This memo reports the band gap and effective hole mass of 6 crystals that contain barium. All values were calculated with PBE using VASP.

| crystal | structure | band gap (eV) | hole mass (mₑ) |
|---|---|---|---|
| Ba4SeS3 | Pm-3m | 2.167 | 0.5 |
| Ba3SrO4 | Pm-3m | 2.131 | 0.9 |
| Ba2Sr2TeSe3 | P4mm | 1.911 | 0.4 |
| BaNa3Sr2P3 | Amm2 | 1.213 | 0.3 |
| Ba2NaLiP2 | P-62m | 0.795 | 0.3 |
| BaLiBi | P-62m | 0.481 | 0.1 |

A tendency is apparent: where the effective hole mass is larger, the band gap is usually larger as well. This does not hold for Ba3SrO4 and Ba4SeS3. The effective hole mass is 0.9 mₑ for Ba3SrO4 and 0.5 mₑ for Ba4SeS3, whereas the band gap is 2.131 eV for Ba3SrO4 and 2.167 eV for Ba4SeS3, so that the band gap of Ba3SrO4 is smaller. The 3 crystals that contain strontium have a mean band gap of 1.752 eV, compared with 1.148 eV for the remaining crystals. Of the crystals in the table, Ba4SeS3 has the largest band gap, at 2.167 eV, and BaLiBi has the smallest, at 0.481 eV.